In this round I calculated surface energy and minimum direct gap for 10 films with (110) faces that contain hydrogen using Quantum ESPRESSO 7.5 with PBEsol, and I list the values here.

```
crystal,crystal structure,film,surface energy (J/m²),minimum direct gap (eV)
Cs2PtH6(110),Fm-3m,9.4 Å,0.17,3.745
Na2PtH6(110),Fm-3m,10.2 Å,0.28,3.560
Na4H3F(110),P4/mmm,7.1 Å,0.24,3.520
Rb4HCl3(110),P4/mmm,12.9 Å,0.10,3.137
KH(110),rock salt,7.9 Å,0.32,2.927
NaHO(110),P2_1/m,9.4 Å,0.17,2.923
RbH(110),rock salt,12.6 Å,0.27,2.581
LaH3(110),Fm-3m,5.8 Å,0.97,0.910
BaAlAgH6(110),F-43m,10.8 Å,0.34,0.700
CaH2(110),fluorite,11.4 Å,0.64,0.533
```

The minimum direct gap ranges from 0.533 eV for CaH2(110) to 3.745 eV for Cs2PtH6(110). As far as I can see, the minimum direct gap tends to run against the surface energy: where the surface energy is higher, the minimum direct gap is usually smaller. I note an exception in Na2PtH6(110) compared with NaHO(110): its surface energy is higher (0.28 J/m² versus 0.17 J/m²), while its minimum direct gap is larger (3.560 eV versus 2.923 eV). The mean minimum direct gap differs between the two groups, at 3.334 eV for the 3 crystals that contain sodium and 2.076 eV for all others.